Listed below are 12 elemental crystals with their Fermi velocity, mean nearest-neighbour distance and density, all calculated in Quantum ESPRESSO with AM05.

| crystal | structure | mean Fermi velocity (×10⁵ m/s) | mean nearest-neighbour distance (Å) | density (g/cm³) |
|---|---|---|---|---|
| Te | Pm-3m | 15.4 | 3.1563 | 6.74 |
| Au | bcc | 14.1 | 2.8054 | 19.24 |
| Au | I4/mmm | 13.8 | 2.8298 | 19.14 |
| Ta | bcc | 6.2 | 2.8394 | 17.05 |
| Mo | fcc | 5.6 | 2.8005 | 10.26 |
| Nb | fcc | 5.3 | 2.9440 | 8.55 |
| Ta | hcp | 5.2 | 2.8643 | 16.66 |
| Hf | fcc | 4.7 | 3.1261 | 13.72 |
| Pt | fcc | 4.4 | 2.7639 | 21.70 |
| Pd | I4/mmm | 4.3 | 2.6800 | 12.05 |
| Co | I4/mmm | 3.4 | 2.3912 | 9.34 |
| Ni | bcc | 2.5 | 2.3809 | 9.38 |

The highest density is found for Pt and the lowest for Te, with 21.70 g/cm³ and 6.74 g/cm³. The Fermi velocity does not follow the density in any clear way here.